Computed maximum zone-centre phonon frequency without LO shift and mean nearest-neighbour distance of crystals of space group P-6m2

For 12 crystals of space group P-6m2, the maximum zone-centre phonon frequency without LO shift and mean nearest-neighbour distance were calculated with vdW-DF-C09 in SIESTA and collected in the table below.

```
crystal	max. phonon at Γ, no LO shift (cm⁻¹)	mean nearest-neighbour distance (Å)
AlBPN	1034	1.845
BN	1400	1.458
TaNbN2	663	2.219
MoSnS4	421	2.518
AlBAsN	945	1.895
GeSiC2	928	1.841
LaScO3	647	2.215
B2SbN	1043	1.945
WMoSe4	346	2.549
YZrHf2	159	3.131
AlBSbN	916	2.022
B2AsN	1200	1.769
```

The highest maximum zone-centre phonon frequency without LO shift in the table belonged to BN (1400 cm⁻¹), the lowest to YZrHf2 (159 cm⁻¹). Where the mean nearest-neighbour distance was larger, the maximum zone-centre phonon frequency without LO shift was mostly lower. Not every pair followed it. B2SbN had a larger mean nearest-neighbour distance than GeSiC2 (1.945 Å against 1.841 Å), but a maximum zone-centre phonon frequency without LO shift of 1043 cm⁻¹, which was higher than the 928 cm⁻¹ of GeSiC2. For the series AlBPN 1034 cm⁻¹, AlBAsN 945 cm⁻¹, AlBSbN 916 cm⁻¹, where one element was replaced by the next heavier one in its group each time, the maximum zone-centre phonon frequency without LO shift fell throughout.